Band gap and electron affinity for a set of films that contain mercury

Listed here are band gap and electron affinity for 14 films that contain mercury. They were obtained from calculations with SIESTA 5.4.2 at the PBE level. The calculations were performed on structures previously relaxed with PBEsol.

| crystal | crystal structure | film | band gap (eV) | electron affinity (eV) |
|---|---|---|---|---|
| Be3HgSe2S2(11-20) | R3m | 3.6 Å | 2.95 | 3.33 |
| Zn3Hg2SeS4(11-20) | R3m | 4.0 Å | 2.50 | 3.38 |
| Zn2CdHgS4(010) | Cm | 5.9 Å | 2.35 | 3.48 |
| Cd3HgTe3Se(11-20) | R3m | 4.5 Å | 2.07 | 3.18 |
| ZnHgSe2(11-20) | P3m1 | 6.2 Å | 1.83 | 3.89 |
| MgZnHgTe3(11-20) | P3m1 | 6.7 Å | 1.81 | 3.34 |
| Hg2AsI(11-20) | R3m | 9.0 Å | 1.63 | 3.27 |
| MgHgTeSe(11-20) | R3m | 8.9 Å | 1.53 | 3.97 |
| HgCdSe2(11-20) | P3m1 | 8.7 Å | 1.39 | 4.13 |
| CdHg2Te3(11-20) | P3m1 | 6.9 Å | 1.30 | 3.69 |
| MgHg4Te5(100) | I-4m2 | 6.9 Å | 1.15 | 3.75 |
| HgTe(10-10) | wurtzite | 8.0 Å | 1.00 | 3.94 |
| MgHgO2(11-20) | P3m1 | 10.1 Å | 0.64 | 5.33 |
| HgPb3Te3Se(010) | Amm2 | 18.2 Å | 0.60 | 3.89 |

The electron affinity ranges from 3.18 eV for Cd3HgTe3Se(11-20) to 5.33 eV for MgHgO2(11-20). Crystals with a larger electron affinity tend to have a smaller band gap, though not in every case. The tendency does not hold for Zn2CdHgS4(010) compared with Hg2AsI(11-20). With a larger electron affinity (3.48 eV, against 3.27 eV for Hg2AsI(11-20)), Zn2CdHgS4(010) has a larger band gap, 2.35 eV against 1.63 eV. One more exception is given by HgCdSe2(11-20) and HgPb3Te3Se(010). Although the electron affinity of HgCdSe2(11-20) is larger (4.13 eV compared with 3.89 eV), the band gap of HgCdSe2(11-20) is larger (1.39 eV compared with 0.60 eV).